Crystals that contain chlorine compared by effective hole mass and effective electron mass

Listed are 7 crystals that contain chlorine together with their effective hole mass and effective electron mass. The values were calculated in VASP with PBE. Such calculations leave open whether all of these crystals are accessible in practice. Some of them exist only as theoretical structures.

| crystal | structure | hole mass (mₑ) | electron mass (mₑ) |
|---|---|---|---|
| Ba2MgCl6 | P-3m1 | 4.1 | 0.509 |
| Li2HCl | P4/mbm | 0.7 | 0.472 |
| Ca3PCl3 | Pm-3m | 0.5 | 0.466 |
| Cs3ICl2 | P-6m2 | 2.2 | 0.415 |
| SrCaBr3Cl | R3m | 0.9 | 0.326 |
| Cs2Pb2Br3Cl3 | Amm2 | 0.3 | 0.256 |
| K2ZrWCl6 | P-3m1 | 0.3 | 0.090 |

In general, a larger effective hole mass goes together with a larger effective electron mass in this set, although the relation is not strict. One departure from this pattern concerns Cs3ICl2 and Li2HCl. The effective hole mass of Cs3ICl2 is larger (2.2 mₑ against 0.7 mₑ), while its effective electron mass is smaller (0.415 mₑ against 0.472 mₑ). Another case of this kind concerns SrCaBr3Cl and Ca3PCl3. The effective hole mass of SrCaBr3Cl is larger, at 0.9 mₑ as opposed to 0.5 mₑ, while its effective electron mass is smaller, with 0.326 mₑ for SrCaBr3Cl and 0.466 mₑ for Ca3PCl3. Among the crystals listed, Ba2MgCl6 has the largest effective electron mass, at 0.509 mₑ, and K2ZrWCl6 the smallest, at 0.090 mₑ.